## Lattice parameter a, formation energy and density of crystals of space group P6_3/mcm that contain silicon

Calculations with PET-OMat-S in UPET supply the lattice parameter a, formation energy and density of 8 crystals of space group P6_3/mcm that contain silicon, which the following table sets side by side.

```
crystal   a (Å)  formation energy (eV/atom)  density (g/cm³)
Ta5Si3    7.547                     -0.5177           12.725
Ru5Si3    6.890                     -0.3711            9.099
Zr3W2Si3  7.741                     -0.6319            8.806
Mo5Si3    7.300                     -0.2837            8.022
Fe5Si3    6.692                     -0.3802            6.665
Mn5Si3    6.790                     -0.3962            6.360
Zr5Si3    8.011                     -0.8211            5.796
Sc5Si3    7.889                     -0.7666            3.265
```

No crystal here has a lattice parameter a above that of Zr5Si3, 8.011 Å, and none falls below that of Fe5Si3, 6.692 Å. The table shows an opposing tendency: a higher formation energy usually goes with a smaller lattice parameter a. The trend does not hold for Mo5Si3 and Fe5Si3. The formation energy of Mo5Si3 (-0.2837 eV/atom) exceeds that of Fe5Si3 (-0.3802 eV/atom), while the lattice parameter a of Mo5Si3 (7.300 Å) is larger than the 6.692 Å of Fe5Si3.